Band gap and ionisation energy across sheets that contain iodine

Here we give calculated band gap and ionisation energy for 18 sheets that contain iodine. All values come from HSE06 runs in VASP. Geometries were relaxed with PBEsol before the runs reported here.

```
crystal     band gap (eV)  ionisation energy (eV)
MgI2                4.622                   7.038
BiI3                3.340                   7.037
PbI2                3.283                   6.829
HgI2                2.891                   6.824
GePb3I8             3.055                   6.652
BiSbI6              2.924                   6.651
Ge2IBr3             2.852                   6.587
SnPb3I8             2.853                   6.411
GeSnPb6I16          2.815                   6.387
HgGeI4              1.694                   6.291
CdGeI4              2.814                   6.289
SnI2                2.670                   6.225
GeI2                2.801                   6.218
NbI2O               1.896                   5.914
NbSI2               1.290                   5.866
Bi2PICl2            1.899                   5.556
CuI                 3.368                   5.534
Sb2PICl2            1.538                   5.404
```

In this set, the band gap is largest for MgI2 (4.622 eV) and smallest for NbSI2 (1.290 eV). Crystals with a higher ionisation energy tend to have a larger band gap as well. Despite an ionisation energy of 6.387 eV, higher than the 5.534 eV of CuI, GeSnPb6I16 has a band gap of 2.815 eV, which is smaller than the 3.368 eV of CuI. With almost equal ionisation energies, 5.556 eV for Bi2PICl2 and 5.534 eV for CuI, the two still differ clearly in band gap: 1.899 eV against 3.368 eV.